Computed heat capacity at 300 K, Grüneisen parameter, basal-plane Drude plasma energy and volume per atom of crystals with the hcp structure

For 8 crystals with the hcp structure, the table gives the heat capacity at 300 K, Grüneisen parameter, basal-plane Drude plasma energy and volume per atom that VASP yields at the PBEsol level.

| crystal | isobaric heat capacity at 300 K (J/(K·mol of atoms)) | Grüneisen parameter at 300 K | basal-plane Drude plasma energy (eV) | volume per atom (Å³) |
|---|---|---|---|---|
| Os | 24.23 | 2.2 | 8.1 | 13.909 |
| Ti | 24.31 | 1.1 | 3.9 | 16.678 |
| Re | 24.82 | 2.4 | 7.1 | 14.556 |
| Zr | 25.00 | 0.9 | 4.0 | 22.480 |
| Sc | 25.10 | 0.9 | 3.2 | 23.651 |
| Hf | 25.18 | 1.1 | 4.2 | 21.527 |
| Ag | 25.39 | 2.5 | 9.0 | 16.689 |
| Pb | 26.71 | 2.6 | 8.7 | 29.946 |

Of all entries, Pb has the largest volume per atom, at 29.946 Å³, and Os has the smallest, at 13.909 Å³. A higher heat capacity at 300 K tends to go with a larger volume per atom in this set. Ag and Zr run against this tendency: Ag has the higher heat capacity at 300 K of the two (25.39 J/(K·mol of atoms) against 25.00 J/(K·mol of atoms)), yet its volume per atom, 16.689 Å³, is smaller than that of Zr, 22.480 Å³.